Calculated bulk modulus and Young's modulus of crystals of space group P-4m2 that contain tin

For each of 10 crystals of space group P-4m2 that contain tin, the workflow calculated the bulk modulus and Young's modulus with SevenNet-l3i5, using SevenNet 0.13.0. The results are collected in the following table.

```
crystal        bulk modulus (GPa)  Young's modulus (GPa)
GeSnC14                     248.5                  426.1
Hf4Si2GeSnO16               200.9                  197.2
Nb6InSn                     157.4                  112.9
Si14GeSn                     81.9                  109.5
Si3Sn                        61.7                   84.4
SiGe2Sn                      65.7                   65.6
CdSnP2                       52.7                   64.9
CdSnAs2                      47.7                   44.2
GeSn2C                       71.7                   41.4
SiSn3                        42.7                   41.3
```

In general, a higher Young's modulus goes along with a higher bulk modulus in these crystals, with some exceptions. The comparison between Si3Sn and GeSn2C departs from this pattern, since Si3Sn has the higher Young's modulus, 84.4 GPa against 41.4 GPa, while its bulk modulus is lower, 61.7 GPa against 71.7 GPa. Among all entries, GeSnC14 shows the highest Young's modulus and SiSn3 the lowest Young's modulus, with values of 426.1 GPa and 41.3 GPa respectively.